### Calculated mean nearest-neighbour distance and density of crystals of space group P1 that contain sulfur

This table gives mean nearest-neighbour distance and density for 6 crystals of space group P1 that contain sulfur. None of these values are measured. They come from LDA calculations carried out in GPAW. The mean atomic mass in the table is not a result of the calculations. It follows directly from the formula.

```
crystal        mean nearest-neighbour distance (Å)  mean atomic mass (u)  density (g/cm³)
Si3GeSe4S4                                   2.188                    50              3.6
SiGeSe2S2                                    2.194                    54              3.9
SiGe3Se4S4                                   2.229                    58              4.1
GeSeS                                        2.270                    61              4.3
Bi2Sb2Te5S                                   2.913                   133              7.3
Bi4Sb4Te10SeS                                2.925                   135              7.4
```

The density is highest for Bi4Sb4Te10SeS (7.4 g/cm³) and lowest for Si3GeSe4S4 (3.6 g/cm³). Sorted by density, the crystals stand in exactly the same order as when sorted by mean nearest-neighbour distance, without exception.

The volumes here come from LDA, which usually gives them slightly smaller than measured. The densities are therefore slightly too high.